## The volume per atom and maximum zone-centre phonon frequency without LO shift of crystals of four elements

The table lists the volume per atom and maximum zone-centre phonon frequency without LO shift of 15 crystals of four elements, calculated with SevenNet-0 in SevenNet 0.13.0. Unlike the other columns, the mean atomic mass comes from the formula alone and was not calculated.

```
crystal     structure  mean atomic mass (u)  volume per atom (Å³)  max. phonon at Γ, no LO shift (cm⁻¹)
Hf2TiWC4         C2/m                  79.6                11.388                                   686
Zn4SiGeO8        P3m1                  35.0                11.421                                   875
SrZrTi2O6      P4/mmm                  37.1                11.876                                   737
Ga4NiCu4Au       P4mm                  78.9                14.114                                   231
In2CuAg4Au       Pmm2                 115.2                18.246                                   147
CaZr2PbO6      P4/mmm                  52.6                14.616                                   779
ScAlBi2O6       P-6m2                  58.6                14.055                                   754
GdMn2AlAs        I4mm                  73.8                16.752                                   345
HfTiSn2O6        Pmm2                  56.0                14.047                                   786
Mg3CdCu4O8       Amm2                  35.5                11.673                                   557
ZrSi3Ge2N8         C2                  30.9                11.300                                   915
TiTaPb2O6      P4/mmm                  73.9                13.216                                   556
LuMgAlO4         I4mm                  41.5                11.098                                   895
CaRu2PbO6       I-42m                  54.5                12.260                                   558
Li2TaSbO6          R3                  41.3                10.775                                   813
```

As a tendency, a higher maximum zone-centre phonon frequency without LO shift goes with a lower mean atomic mass. A few crystals may depart from it. An exception can be seen in HfTiSn2O6 and Mg3CdCu4O8. With a maximum zone-centre phonon frequency without LO shift of 786 cm⁻¹ against 557 cm⁻¹, HfTiSn2O6 has the higher maximum zone-centre phonon frequency without LO shift, and still its mean atomic mass is higher: 56.0 u against 35.5 u for Mg3CdCu4O8. Another case is Hf2TiWC4 against GdMn2AlAs. With 686 cm⁻¹, Hf2TiWC4 has a higher maximum zone-centre phonon frequency without LO shift than GdMn2AlAs, which has 345 cm⁻¹. Even so, the mean atomic mass of Hf2TiWC4, 79.6 u, is higher than that of GdMn2AlAs, 73.8 u. A mean maximum zone-centre phonon frequency without LO shift of 312 cm⁻¹ is found for the 3 crystals that contain copper, against 725 cm⁻¹ for the remaining ones. Compare Mg3CdCu4O8 and TiTaPb2O6. With a maximum zone-centre phonon frequency without LO shift of 557 cm⁻¹ and 556 cm⁻¹, they are almost alike in this respect, yet the mean atomic mass is 35.5 u for Mg3CdCu4O8 and 73.9 u for TiTaPb2O6. Of the crystals in the table, ZrSi3Ge2N8 has the highest maximum zone-centre phonon frequency without LO shift (915 cm⁻¹) and In2CuAg4Au has the lowest maximum zone-centre phonon frequency without LO shift (147 cm⁻¹).